# Table: volume per atom, density of states near the Fermi level and density of crystals that contain platinum

For 12 crystals that contain platinum, the volume per atom, density of states near the Fermi level and density were calculated with r2SCAN+SOC using the unnamed plane-wave code, and the results are collected in the table below. The mean atomic mass is not a result of the calculations. It follows directly from the chemical formula.

| crystal | structure | volume per atom (Å³) | DOS within 0.2 eV of the Fermi level (states/eV per atom) | mean atomic mass (u) | density (g/cm³) |
|---|---|---|---|---|---|
| Pt3Ir | P4/mmm | 15.042 | 1.5 | 194.4 | 21.5 |
| AuPt7 | Fm-3m | 15.534 | 1.3 | 195.3 | 20.9 |
| Pt5Mo | P-62m | 15.239 | 1.1 | 178.6 | 19.5 |
| ZrPt8 | I4/mmm | 15.709 | 0.9 | 183.5 | 19.4 |
| Pt3Rh | P4/mmm | 14.910 | 1.7 | 172.0 | 19.2 |
| Pt3Ru2 | R-3m | 14.599 | 1.0 | 157.5 | 17.9 |
| Pt2Si | P-62m | 14.545 | 0.2 | 139.4 | 15.9 |
| VPt | Pmma | 13.979 | 1.0 | 123.0 | 14.6 |
| Nb3AgPtW3 | Pmmm | 16.671 | 0.9 | 141.6 | 14.1 |
| Ag3Pt | I4/mmm | 16.621 | 0.3 | 129.7 | 13.0 |
| AlPt | P2_13 | 14.474 | 0.2 | 111.0 | 12.7 |
| PdPtSi | P-62m | 14.389 | 0.2 | 109.9 | 12.7 |

The density and the mean atomic mass broadly move together. A crystal with a higher density will usually have a higher mean atomic mass, though not always. Pt3Ir and AuPt7 go against this tendency. The density is higher for Pt3Ir (21.5 g/cm³) than for AuPt7 (20.9 g/cm³), whereas the mean atomic mass of Pt3Ir, 194.4 u, is lower than that of AuPt7, 195.3 u. Density follows from two quantities: the mean atomic mass and the volume per atom. Dividing the first (in u) by the second (in Å³) and multiplying by 1.6605 gives g/cm³.